Table of maximum zone-centre phonon frequency without LO shift, density, minimum optical phonon frequency and mean nearest-neighbour distance for crystals of space group Pmm2

This table holds 14 crystals of space group Pmm2. For each one it gives the maximum zone-centre phonon frequency without LO shift, density, minimum optical phonon frequency and mean nearest-neighbour distance, as calculated with PET-OMat-S in UPET.

```
crystal      max. phonon at Γ, no LO shift (cm⁻¹)  density (g/cm³)  min. optical phonon at Γ (cm⁻¹)  mean nearest-neighbour distance (Å)
ScTaPb2O6                                     721             8.61                            -65.2                                 2.06
HfTa2NbN4                                     589            12.78                            136.8                                 2.24
Al3BAsP3                                      619             2.84                             83.3                                 2.28
Si7Ge                                         498             2.69                            112.4                                 2.37
Al3Ga3As2P4                                   444             3.59                             60.3                                 2.41
Ta3Cr3Ga2                                     263            11.57                             88.6                                 2.48
TaNbMo2P4                                     408             8.01                             80.5                                 2.49
AlGaInAs3                                     361             4.72                             41.4                                 2.53
Ti2VMoSi4                                     422             5.07                            125.4                                 2.57
Ti3NbSi4                                      406             4.74                            102.7                                 2.66
Mg2Hg2Te3S                                    326             5.49                             18.8                                 2.68
MgHgTeSe                                      258             5.58                             28.1                                 2.70
Ti3Zn                                         238             5.27                             76.0                                 2.79
YHfNbAl                                       267             7.41                             69.4                                 3.01
```

- The maximum zone-centre phonon frequency without LO shift is highest for ScTaPb2O6 (721 cm⁻¹) and lowest for Ti3Zn (238 cm⁻¹).
- Crystals with a higher maximum zone-centre phonon frequency without LO shift mostly have a smaller mean nearest-neighbour distance. There are exceptions.
- Compare Ti3NbSi4 and Ta3Cr3Ga2: maximum zone-centre phonon frequency without LO shift 406 cm⁻¹ and 263 cm⁻¹, mean nearest-neighbour distance 2.66 Å and 2.48 Å. Here the crystal with the higher maximum zone-centre phonon frequency without LO shift has the larger mean nearest-neighbour distance, against the trend.
- The maximum zone-centre phonon frequency without LO shift is almost equal for Ta3Cr3Ga2 (263 cm⁻¹) and YHfNbAl (267 cm⁻¹). The mean nearest-neighbour distance is not: 2.48 Å for Ta3Cr3Ga2, 3.01 Å for YHfNbAl.

Look for negative numbers in the frequency column. Each one is an imaginary frequency. A structure with such a frequency is not stable in this form.